## Calculated density of states near the Fermi level and defect formation energy for point defects in crystals that contain carbon

We calculated the density of states near the Fermi level and defect formation energy of 12 point defects in crystals that contain carbon with PBEsol in VASP. The table gives the values.

```
crystal,crystal structure,defect,DOS within 0.4 eV of the Fermi level (states/eV per atom),defect formation energy (eV)
In4CN3,Pm-3m,"N-on-C antisite, cell of 32 atoms",0.287,-2.7
Ti5CN4,R-3m,"N-on-C antisite, cell of 40 atoms",0.383,-2.1
Zr3HfCN3,Amm2,"N-on-C antisite, cell of 32 atoms",0.283,-1.8
TaSiC2,P3m1,"Si interstitial, cell of 37 atoms",0.275,0.2
ScNbC2,R-3m,"O interstitial, cell of 29 atoms",0.205,0.3
HfNbCN,R3m,"O interstitial, cell of 29 atoms",0.296,0.4
TaVC2,P4/mmm,"C vacancy (next to 4 Ta and 2 V), cell of 31 atoms",0.529,0.5
Si3GeSnC3,P3m1,"Si-on-C antisite (site 3 of 3), cell of 32 atoms",0.145,1.4
YNi2B2C,I4/mmm,"B interstitial, cell of 31 atoms",0.405,1.4
Zr3HfC3N,R3m,"C vacancy (site 2 of 3), cell of 31 atoms",0.228,1.5
Zr6CN5,P-3m1,"C interstitial, cell of 37 atoms",0.293,4.3
Hf5C2N3,R-3m,"Hf vacancy (next to 6 C), cell of 29 atoms",0.231,8.3
```

In this set, the density of states near the Fermi level was highest for the C vacancy in TaVC2, with 0.529 states/eV per atom, and lowest for the Si-on-C antisite in Si3GeSnC3, with 0.145 states/eV per atom. Within this set, knowing the density of states near the Fermi level of a crystal said little about its defect formation energy. Although their density of states near the Fermi level was almost equal, at 0.228 states/eV per atom for the C vacancy in Zr3HfC3N and 0.231 states/eV per atom for the Hf vacancy in Hf5C2N3, the defect formation energy differed clearly, with 1.5 eV for the C vacancy in Zr3HfC3N and 8.3 eV for the Hf vacancy in Hf5C2N3.